# Density, maximum zone-centre phonon frequency without LO shift and mean nearest-neighbour distance of crystals that contain arsenic

We calculated the density, maximum zone-centre phonon frequency without LO shift and mean nearest-neighbour distance of 9 crystals that contain arsenic with PET-OMat-S, using UPET. The results are shown in the table below.

```
crystal    structure  density (g/cm³)  max. phonon at Γ, no LO shift (cm⁻¹)  mean nearest-neighbour distance (Å)
Ca2VAsO6        I4/m              4.5                                   712                                1.992
CuAgAs2S2     Pmn2_1              4.9                                   370                                2.325
Cr3RuAs4        P2/m              7.1                                   271                                2.526
Hg2AsCl          R3m              6.6                                   187                                2.667
In5As2P3        Imm2              4.9                                   313                                2.599
AlGaAsP3        P3m1              3.3                                   439                                2.390
Ni2AsI           R3m              6.2                                   262                                2.329
NiAs       NiAs type              7.7                                   272                                2.443
MgPtAs2          R3m              6.3                                   281                                2.455
```

The maximum zone-centre phonon frequency without LO shift spans a range from 187 cm⁻¹ for Hg2AsCl up to 712 cm⁻¹ for Ca2VAsO6. These are the lowest and highest values in the table. There is a tendency in the table: where the maximum zone-centre phonon frequency without LO shift is higher, the density is usually lower. It is a tendency, not a strict law, so some crystals may not follow it. We can see an exception when we compare NiAs with Hg2AsCl. NiAs has the higher maximum zone-centre phonon frequency without LO shift (272 cm⁻¹ against 187 cm⁻¹), and yet its density of 7.7 g/cm³ is higher than the 6.6 g/cm³ of Hg2AsCl.